We calculated the phonon-limited hole mobility at 300 K, mean nearest-neighbour distance and density of 8 crystals that contain lithium with r2SCAN in VASP and give the results in the table. Mobilities combine HSE06 bands (VASP) with GGA electron–phonon couplings (Quantum ESPRESSO).

```
crystal     structure  hole mobility at 300 K (cm²/(V s))  mean nearest-neighbour distance (Å)  density (g/cm³)
LiMgN    half-Heusler                                  24                               2.1457              2.5
LiInC    half-Heusler                                 280                               2.3277              5.7
LiZnP    half-Heusler                                 138                               2.4693              3.7
LiZnAs   half-Heusler                                 204                               2.5577              4.7
NaLi2P        Heusler                                  43                               2.6912              1.9
LiZnSb   half-Heusler                                 423                               2.7476              5.0
NaLi2As       Heusler                                  60                               2.7614              2.9
NaLi2Sb       Heusler                                 118                               2.9454              3.3
```

The highest phonon-limited hole mobility at 300 K in the set belongs to LiZnSb at 423 cm²/(V s), the lowest to LiMgN at 24 cm²/(V s). Sorting by density roughly sorts by phonon-limited hole mobility at 300 K as well, in the same direction. LiMgN and NaLi2P go the other way. Although the density of LiMgN is higher (2.5 g/cm³ versus 1.9 g/cm³), its phonon-limited hole mobility at 300 K of 24 cm²/(V s) is lower than the 43 cm²/(V s) found for NaLi2P. For LiZnP 138 cm²/(V s), LiZnAs 204 cm²/(V s), LiZnSb 423 cm²/(V s), where one element moves down its group, the phonon-limited hole mobility at 300 K goes up at each step. The 3 crystals that contain zinc have a mean phonon-limited hole mobility at 300 K of 255 cm²/(V s), the others one of 105 cm²/(V s).